Results for crystals that contain tantalum: volume per atom and formation energy

Below are volume per atom and formation energy for 12 crystals that contain tantalum, as obtained from calculations with WC in SIESTA.

| crystal | structure | volume per atom (Å³) | formation energy (eV/atom) |
|---|---|---|---|
| TaSb2 | C2/m | 22.6 | −0.1304 |
| TaNb3In2Ge4Sb2 | I4mm | 19.2 | −0.1514 |
| Ta2W2Te6SeS | Pm | 24.1 | −0.2781 |
| Ta2NbP3 | Ima2 | 17.6 | −0.4351 |
| TaReB | Fmmm | 12.4 | −0.4530 |
| Ta6C5 | C2/m | 11.9 | −0.7501 |
| Ta2NbN3 | Ima2 | 11.3 | −1.5882 |
| Hf3Ta5N8 | Amm2 | 10.8 | −1.6932 |
| TaNbV2O10 | Amm2 | 15.4 | −2.5413 |
| Ta3VO10 | Pm | 13.2 | −2.8391 |
| LiTaO3 | R3c | 10.5 | −2.9348 |
| TiTaO4 | Cmmm | 11.1 | −3.1291 |

Where the formation energy is higher, the volume per atom is usually larger too. Ta6C5 and TaNbV2O10 do not follow this tendency. Ta6C5 has the higher formation energy (−0.7501 eV/atom against −2.5413 eV/atom), but its volume per atom is smaller (11.9 Å³ against 15.4 Å³).

Some of these crystals exist only on paper, and calculations of this kind cannot show whether all of them can be made.